This section treats 10 sheets that contain sulfur. The table gives their minimum direct gap, electron affinity and ionisation energy, each computed with HSE06@PBE in GPAW 26.7.0. The geometries rest on r2SCAN+D3(BJ), with which we relax each crystal before the calculations reported here.

```
crystal                 form  minimum direct gap (eV)  electron affinity (eV)  ionisation energy (eV)
WMoTe2S2            3 layers                     1.58                   3.574                   5.050
WS3             single layer                     1.63                   4.289                   5.924
GeSnS4          single layer                     2.65                   4.083                   6.494
GaS       parallel, S over S                     3.40                   3.537                   6.553
PtSnS4          single layer                     2.58                   4.642                   6.699
HfPt2S6         single layer                     2.50                   4.362                   6.777
InS             single layer                     2.74                   4.226                   6.872
PtSn2S6         single layer                     2.79                   4.606                   6.926
ZrS2                3 layers                     2.82                   4.865                   6.979
ZrSn3S8         single layer                     2.26                   5.446                   7.252
```

- The table shows a general tendency for the ionisation energy to rise as the electron affinity rises.
- WS3 and GaS depart from the trend. With an electron affinity of 4.289 eV, WS3 exceeds GaS (3.537 eV), yet the ionisation energy of WS3, 5.924 eV, is lower than that of GaS, 6.553 eV.
- If we separate the 4 crystals that contain tin from the rest, their mean electron affinity is 4.694 eV, against 4.142 eV for the remainder.